# Crystals of space group R-3m: band gap and effective hole mass

The table below lists the band gap and effective hole mass of 18 crystals of space group R-3m, all calculated with PBE+D3(BJ) in VASP 6.6.1.

| crystal | band gap (eV) | hole mass (mₑ) |
|---|---|---|
| CdPtBr6 | 1.01 | 2.24 |
| MgIn2Se4 | 0.41 | 1.38 |
| CdPtH6 | 2.86 | 1.14 |
| HfBrN | 1.81 | 0.95 |
| CdPbI4 | 1.88 | 0.91 |
| ZnGa2S4 | 1.05 | 0.85 |
| Si3Ge3N8 | 2.55 | 0.83 |
| La2Se3 | 1.84 | 0.80 |
| HgPbI4 | 1.17 | 0.78 |
| GeC | 0.45 | 0.76 |
| Sc2Se3 | 0.99 | 0.68 |
| ZrIN | 0.70 | 0.64 |
| HfIN | 0.93 | 0.54 |
| PbBi6S10 | 0.56 | 0.35 |
| Bi2S3 | 0.57 | 0.34 |
| Tl2O | 0.39 | 0.14 |
| BiSbTeSe2 | 0.31 | 0.14 |
| MnBi2Te4 | 0.30 | 0.08 |

The effective hole mass is largest for CdPtBr6, at 2.24 mₑ, and smallest for MnBi2Te4, at 0.08 mₑ. The data suggest that the effective hole mass tends to increase with the band gap, even if not every crystal follows this. HgPbI4 goes against this. Its band gap is larger than that of MgIn2Se4 (1.17 eV against 0.41 eV), yet its effective hole mass is smaller (0.78 mₑ against 1.38 mₑ). A further exception is found with Si3Ge3N8 and CdPtBr6. Here Si3Ge3N8 has the larger band gap (2.55 eV against 1.01 eV), yet its effective hole mass is smaller than that of CdPtBr6 (0.83 mₑ against 2.24 mₑ).